So what we're looking at is volume per atom, minimum direct gap and density for 15 crystals of three elements, all calculated with r2SCAN+rVV10 in VASP 6.6.1.

| crystal | structure | volume per atom (Å³) | minimum direct gap (eV) | density (g/cm³) |
|---|---|---|---|---|
| B2PN | P-4m2 | 8.68 | 0.66 | 3.2 |
| GeSnS4 | P-3m1 | 21.39 | 1.36 | 4.1 |
| HfTiO4 | F-43m | 26.89 | 4.60 | 3.0 |
| LiNbO3 | P4mm | 12.77 | 2.97 | 3.8 |
| PtSnS4 | P2/m | 20.91 | 1.60 | 5.9 |
| Hf3Ge3N8 | R3 | 13.17 | 1.80 | 7.8 |
| Cs2TeCl6 | Fm-3m | 30.96 | 3.00 | 3.6 |
| Cs2GeCl6 | Fm-3m | 28.98 | 2.53 | 3.5 |
| LiInO2 | R-3m | 10.81 | 3.17 | 5.9 |
| Al2SbP | R3m | 24.59 | 0.83 | 3.5 |
| ScAlN2 | P-4m2 | 12.35 | 3.32 | 3.4 |
| ScGaN2 | P3m1 | 12.88 | 2.65 | 4.6 |
| VGaC2 | R3m | 11.92 | 1.62 | 5.0 |
| ZrHfS4 | P3m1 | 22.81 | 1.88 | 4.8 |
| GeSnTe2 | Pmn2_1 | 30.29 | 0.60 | 6.1 |

Knowing the density of a crystal in this table doesn't really tell you much about its volume per atom. So the density follows from two numbers, the mean atomic mass and the volume per atom. Divide the first by the second, in u and Å³, and multiply by 1.6605 to get g/cm³.